## Gap between filled and empty levels and change in volume per atom of point defects in crystals that contain tantalum

The table lists gap between filled and empty levels and change in volume per atom for 6 point defects in crystals that contain tantalum, all calculated with PBEsol in the unnamed plane-wave code.

| crystal | crystal structure | defect | gap between filled and empty levels (eV) | change in volume (%) |
|---|---|---|---|---|
| LiTa2AgO6 | R3 | Sb-doped, cell of 40 atoms | 1.927 | -0.194 |
| TaInO4 | P2/c | Re-doped, cell of 24 atoms | 0.233 | -0.136 |
| LaTaO4 | Cmc2_1 | Nb-doped, cell of 24 atoms | 3.237 | -0.102 |
| Ta2O5 | Pmmn | 2.5% Si | 0.277 | 1.269 |
| GdTaO4 | C2/c | 6.25% F | 0.000 | 1.528 |
| Ta3VO10 | Pm | 10% F | 0.000 | 2.091 |

Ta3VO10 with 10% F has the largest change in volume per atom, at 2.091 %. Sb-doped LiTa2AgO6 has the smallest, at -0.194 %. Where the gap between filled and empty levels is larger, the change in volume per atom tends to be smaller. Nb-doped LaTaO4 goes against this: its gap between filled and empty levels is larger than that of Sb-doped LiTa2AgO6 (3.237 eV against 1.927 eV), yet its change in volume per atom of -0.102 % is larger than the -0.194 % of Sb-doped LiTa2AgO6.